For 12 crystals of two elements, the following table gives the density, volume per atom and band gap as calculated with r2SCAN+rVV10 in the unnamed plane-wave code.

```
crystal               density (g/cm³)  volume per atom (Å³)  band gap (eV)
CaF2 (fluorite)                  3.26                  13.3           7.97
PbO2 (CdI2 type)                 9.25                  14.3           0.52
Al2Cu (I4/mcm)                   4.54                  14.3           0.00
TiAl3 (Pmm2)                     3.37                  15.9           0.00
TiAl (WC type)                   3.79                  16.4           0.00
SrO (NiAs type)                  5.15                  16.7           3.52
PbF2 (fluorite)                  7.96                  17.1           4.88
NiBr2 (R-3m)                     5.17                  23.4           1.66
SnSe2 (2H-MoS2 type)             6.12                  25.0           0.00
TiTe2 (CdI2 type)                6.15                  27.3           0.00
InSe (P-6m2)                     5.46                  29.4           0.80
Bi2Te3 (tetradymite)             7.60                  35.0           0.68
```

We looked for a connection between the volume per atom and the band gap in these data, but there is no clear one.